The table below lists the minimum direct gap and volume per atom of 8 crystals of space group R-3m, all calculated with PBE in CP2K.

<table>
<tr><th>crystal</th><th>minimum direct gap (eV)</th><th>volume per atom (Å³)</th></tr>
<tr><td>Zr5SiN8</td><td>0.87</td><td>13.0</td></tr>
<tr><td>Cs2LiScCl6</td><td>3.78</td><td>29.3</td></tr>
<tr><td>YGaN2</td><td>1.62</td><td>12.3</td></tr>
<tr><td>Sr2NCl</td><td>2.04</td><td>23.9</td></tr>
<tr><td>Sc3AlN4</td><td>1.51</td><td>10.7</td></tr>
<tr><td>NaTlCl2</td><td>3.47</td><td>28.9</td></tr>
<tr><td>NaLaO2</td><td>4.08</td><td>16.7</td></tr>
<tr><td>InAlN2</td><td>1.94</td><td>10.8</td></tr>
</table>

Of all the crystals in the table, Cs2LiScCl6 has the largest volume per atom at 29.3 Å³, while Sc3AlN4 has the smallest volume per atom at 10.7 Å³. As a rule of thumb, the volume per atom tends to be larger where the minimum direct gap is larger. There are exceptions. Not every crystal fits, though. NaLaO2 has a larger minimum direct gap than NaTlCl2 (4.08 eV against 3.47 eV), yet a smaller volume per atom (16.7 Å³ against 28.9 Å³).